The table lists the Fermi velocity, formation energy, density of states near the Fermi level and mean nearest-neighbour distance of 10 crystals that contain tungsten, calculated with HSE06 in the unnamed code.

```
crystal          mean Fermi velocity (×10⁵ m/s)  formation energy (eV/atom)  DOS within 0.2 eV of the Fermi level (states/eV per atom)  mean nearest-neighbour distance (Å)
AlWN2 (P3m1)                              2.795                     -0.5698                                                      0.555                                 1.89
V3W (P4/mmm)                              5.140                     -0.0372                                                      1.053                                 2.61
VW2 (I4/mmm)                              7.539                     -0.1079                                                      0.405                                 2.67
Nb3W (Fm-3m)                              6.844                     -0.0171                                                      0.925                                 2.81
Cu2W (P6/mmm)                             3.910                      0.5389                                                      0.545                                 2.47
Ti2CuW (P4/mmm)                           4.290                     -0.0031                                                      0.744                                 2.70
WMo3 (Immm)                               8.248                      0.0030                                                      0.419                                 2.72
VW (CsCl type)                            6.595                     -0.0954                                                      0.707                                 2.65
Ru2WMo (P4/mmm)                           6.685                      0.0917                                                      0.823                                 2.71
V2W (I4/mmm)                              5.041                     -0.0495                                                      0.966                                 2.62
```

The highest Fermi velocity in the set belonged to WMo3, at 8.248 ×10⁵ m/s, while AlWN2 had the lowest Fermi velocity, at 2.795 ×10⁵ m/s. In most cases, a larger mean nearest-neighbour distance was accompanied by a higher Fermi velocity. For Ti2CuW and V3W, the relation was reversed: Ti2CuW had the larger mean nearest-neighbour distance (2.70 Å, compared with 2.61 Å), yet its Fermi velocity (4.290 ×10⁵ m/s) was lower than that of V3W (5.140 ×10⁵ m/s). Another exception concerned Ru2WMo and VW2. The mean nearest-neighbour distance of Ru2WMo, 2.71 Å, was larger than the 2.67 Å of VW2, whereas its Fermi velocity, 6.685 ×10⁵ m/s, was lower than the 7.539 ×10⁵ m/s found for VW2. The crystals Ti2CuW and WMo3 had nearly the same mean nearest-neighbour distance (2.70 Å and 2.72 Å) but clearly different values of Fermi velocity (4.290 ×10⁵ m/s and 8.248 ×10⁵ m/s).